This page gathers elastic constant C13, elastic constant C12 and elastic constant C11 for 6 elemental crystals. None of these numbers are measured. They come from PBE+D3 calculations run in CP2K 2026.2.

\begin{tabular}{lrrrr}
\hline
crystal & structure & C13 (GPa) & C12 (GPa) & C11 (GPa) \\
\hline
Se & P3\_121 & 17 & 6 & 24 \\
Te & P3\_121 & 26 & 11 & 47 \\
Cd & R-3m & 27 & 37 & 66 \\
Te & P3\_221 & 28 & 12 & 52 \\
In & I4/mmm & 36 & 34 & 47 \\
Sn & I4/mmm & 46 & 42 & 60 \\
\hline
\end{tabular}

Sn comes out on top in elastic constant C13, at 46 GPa, while Se sits at the bottom with 17 GPa. If you compare pairs of crystals, the one with the higher elastic constant C12 mostly also has the higher elastic constant C13. The tendency does not hold for Cd and Te (P3_221). The elastic constant C12 of Cd is 37 GPa and that of Te (P3_221) is 12 GPa, but the elastic constant C13 of Cd (27 GPa) is lower than that of Te (P3_221) (28 GPa).